Transverse speed of sound, density and mean nearest-neighbour distance for crystals of three elements

The data set covers 7 crystals of three elements. Their transverse speed of sound, density and mean nearest-neighbour distance are computed values, from PET-OMat-S calculations run in UPET.

```
crystal	structure	transverse speed of sound (km/s)	density (g/cm³)	mean nearest-neighbour distance (Å)
NiCu2Pt	Cm	2.2	12.508	2.57
AlCoNi	I4mm	3.0	6.932	2.46
CdPb2Se3	Immm	1.6	7.570	2.95
HfNiSi4	R-3m	3.2	6.171	2.39
MgCoF4	Cmmm	3.1	3.754	2.03
Li8Te3S	Pm-3m	2.5	3.101	2.64
TaSi2C3	I-4m2	3.4	6.446	1.94
```

TaSi2C3 has the highest transverse speed of sound of all entries, at 3.4 km/s. At the other end is CdPb2Se3, with 1.6 km/s. On the whole, mean nearest-neighbour distance and transverse speed of sound move in opposite directions: where the mean nearest-neighbour distance is larger, the transverse speed of sound tends to be lower. The trend does not hold for HfNiSi4 and MgCoF4. Although HfNiSi4 has the larger mean nearest-neighbour distance of the two (2.39 Å versus 2.03 Å), its transverse speed of sound of 3.2 km/s is higher than that of MgCoF4 (3.1 km/s).